# Crystals that contain selenium: net spin moments per atom

Calculations with VASP 6.6.1 at the r2SCAN+rVV10 level have now been completed for 9 crystals that contain selenium, and the table gives their net spin moments per atom. Relaxation of the structures had been done with PBE+D3(BJ) before this step. Mean atomic masses were taken from the formulas, not from the calculations.

<table>
<tr><th>crystal</th><th>structure</th><th>mean atomic mass (u)</th><th>net moment per atom (μB)</th></tr>
<tr><td>VBiSe4</td><td>P2/m</td><td>96</td><td>0.12</td></tr>
<tr><td>VAsSe4</td><td>P-6m2</td><td>74</td><td>0.17</td></tr>
<tr><td>VPt2Se6</td><td>C2/m</td><td>102</td><td>0.18</td></tr>
<tr><td>VPtSe2S2</td><td>P2/m</td><td>78</td><td>0.21</td></tr>
<tr><td>VSeS</td><td>P-6m2</td><td>54</td><td>0.31</td></tr>
<tr><td>MnBi2Te2Se2</td><td>R3m</td><td>127</td><td>0.71</td></tr>
<tr><td>ReWSeS3</td><td>P3m1</td><td>91</td><td>0.13</td></tr>
<tr><td>ReMo3Se4S4</td><td>P3m1</td><td>77</td><td>0.07</td></tr>
<tr><td>VPt3Se8</td><td>P2/m</td><td>106</td><td>0.14</td></tr>
</table>

As far as this table goes, knowing the mean atomic mass says little about the net spin moment per atom. Among these crystals, MnBi2Te2Se2 has the largest net spin moment per atom (0.71 μB) and ReMo3Se4S4 the smallest (0.07 μB).